The formation energy and density of states near the Fermi level of crystals that contain tantalum

The following table holds the formation energy and density of states near the Fermi level of 13 crystals that contain tantalum. Each value was obtained from an HSE06 calculation in the unnamed code.

```
crystal   structure  formation energy (eV/atom)  DOS within 0.2 eV of the Fermi level (states/eV per atom)
Ta2S5          Cmmm                     -0.6847                                                       0.24
Hf3TaN4      P4/mmm                     -1.5476                                                       0.26
Ta3VCN3        P3m1                     -1.0075                                                       0.28
ZrTaSi       P4/nmm                     -0.8079                                                       0.34
TaRuGe        P-6m2                     -0.4891                                                       0.36
Ta3C2         P-3m1                     -0.6821                                                       0.40
TaV3C4        Pm-3m                     -0.5412                                                       0.41
TaNbGe       I4/mmm                     -0.4226                                                       0.42
TaMo7        P4/mmm                     -0.0722                                                       0.45
HfTaSi         Fmmm                     -0.7331                                                       0.45
TaWN2          P3m1                     -0.3082                                                       0.59
Ta6AlNi        Pm-3                     -0.0645                                                       1.06
Ti2TaMo3     P4/mmm                     -0.0116                                                       1.16
```

On the whole, the crystals with the higher formation energy are also those with the higher density of states near the Fermi level. TaRuGe and HfTaSi form an exception. The formation energy of TaRuGe (-0.4891 eV/atom) is higher than that of HfTaSi (-0.7331 eV/atom). Even so, the density of states near the Fermi level of TaRuGe (0.36 states/eV per atom) is lower than that of HfTaSi (0.45 states/eV per atom).

Of the crystals in the table, 3 contain nitrogen. Their formation energy averages -0.9544 eV/atom, against -0.4509 eV/atom for the others. The formation energy ranges from -1.5476 eV/atom for Hf3TaN4 to -0.0116 eV/atom for Ti2TaMo3.